For 6 crystals that contain titanium, the elastic constant C12 and electronic permittivity were calculated with PBEsol, using VASP, and are collected in the table below.

| crystal | structure | C12 (GPa) | electronic relative permittivity |
|---|---|---|---|
| ZrHfTiSiO8 | I-4 | 223.4 | 5.27 |
| ZrTiO4 | R-3m | 167.0 | 7.89 |
| TiPbBi2O6 | R3 | 136.0 | 7.64 |
| Ti2SiGeO8 | I-4m2 | 119.7 | 5.96 |
| Li2TiWO6 | R3 | 103.4 | 4.70 |
| Rb4TiSe4 | P-43m | 7.7 | 3.96 |

The elastic constant C12 ranges from 7.7 GPa for Rb4TiSe4 to 223.4 GPa for ZrHfTiSiO8. There is a general trend in the table. When the electronic permittivity is higher, the elastic constant C12 is in most cases higher as well. An exception can be seen in TiPbBi2O6 and ZrHfTiSiO8. With an electronic permittivity of 7.64 against 5.27, TiPbBi2O6 has the higher electronic permittivity, and still its elastic constant C12 is lower: 136.0 GPa against 223.4 GPa for ZrHfTiSiO8.